We ran PET-OMat-S calculations in UPET for 17 crystals that contain phosphorus. The table shows the resulting Debye temperature, Young's modulus, volume per atom and density. These calculations do not show whether all of these crystals can be made. Some exist only on paper.

```
crystal        structure  elastic Debye temperature (K)  Young's modulus (GPa)  volume per atom (Å³)  density (g/cm³)
GaIn4Sb3P2           R3m                          219.0                  56.47                31.013              5.1
In4Sb2AsP             Pm                          219.9                  59.28                32.260              5.2
In4SbAsP2           Amm2                          241.5                  65.04                29.660              5.0
Al6Ag2As3PTe4       Fmm2                          242.6                  55.60                26.857              4.4
SrLiAl3P4          P-43m                          266.6                  34.17                22.797              2.4
Ga2AsP            Pmn2_1                          361.1                 106.91                22.290              4.6
Al3Ga3As5P          P3m1                          361.8                 100.14                23.186              4.2
TaNb3AsP3             Cm                          467.6                 262.86                16.527              7.9
Al6AsP5             C222                          506.2                 115.28                21.297              2.5
AlGa3P2N2           Cmm2                          512.3                 161.97                15.733              4.3
AlP             wurtzite                          539.2                 117.28                20.886              2.3
AlGaPN            Pmc2_1                          564.2                 172.08                15.400              3.8
VMnP2              P-3m1                          581.2                 228.88                12.772              5.5
Al4P3N             P-43m                          591.3                 138.12                17.737              2.5
GaB5As3P3           P3m1                          611.5                 212.04                14.065              4.3
RuP2                Pnnm                          630.2                 327.25                14.721              6.1
AlBP2                R3m                          676.7                 169.52                16.171              2.6
```

SrLiAl3P4 has the lowest Young's modulus of all entries. RuP2 has the highest Young's modulus. Compare the volume per atom and Young's modulus columns. Mostly, where the volume per atom is larger, the Young's modulus is lower. Not all crystals follow it. In4Sb2AsP has a larger volume per atom than SrLiAl3P4, 32.260 Å³ versus 22.797 Å³. Its Young's modulus, however, is higher: 59.28 GPa versus 34.17 GPa.